The table lists the Fermi velocity and formation energy of 12 crystals of three elements, calculated with PBEsol in the unnamed plane-wave code.

<table>
<tr><th>crystal</th><th>mean Fermi velocity (×10⁵ m/s)</th><th>formation energy (eV/atom)</th></tr>
<tr><td>TiMoC2 (P4/mmm)</td><td>6.28</td><td>-0.51</td></tr>
<tr><td>Sc2AlGa (P4/mmm)</td><td>3.89</td><td>-0.54</td></tr>
<tr><td>Zr2CN (R-3m)</td><td>8.16</td><td>-1.48</td></tr>
<tr><td>CuPtTe2 (P4/mmm)</td><td>8.59</td><td>-0.07</td></tr>
<tr><td>Cu2AgRu (P3m1)</td><td>4.20</td><td>0.29</td></tr>
<tr><td>Ru2WMo (P4/mmm)</td><td>5.25</td><td>0.06</td></tr>
<tr><td>CuAgGe2 (P-3m1)</td><td>9.18</td><td>0.10</td></tr>
<tr><td>CrWN2 (R-3m)</td><td>4.39</td><td>-0.28</td></tr>
<tr><td>LiTiPt2 (Heusler)</td><td>5.21</td><td>-0.80</td></tr>
<tr><td>HfTiGe2 (P-6m2)</td><td>4.08</td><td>-0.46</td></tr>
<tr><td>TaCrN2 (R-3m)</td><td>5.48</td><td>-0.80</td></tr>
<tr><td>TiTaB2 (P4/mmm)</td><td>7.05</td><td>-0.56</td></tr>
</table>

Here formation energy and Fermi velocity vary without a clear connection. Averaged over the 3 crystals that contain copper, the formation energy is 0.11 eV/atom. For the remaining crystals it is -0.60 eV/atom.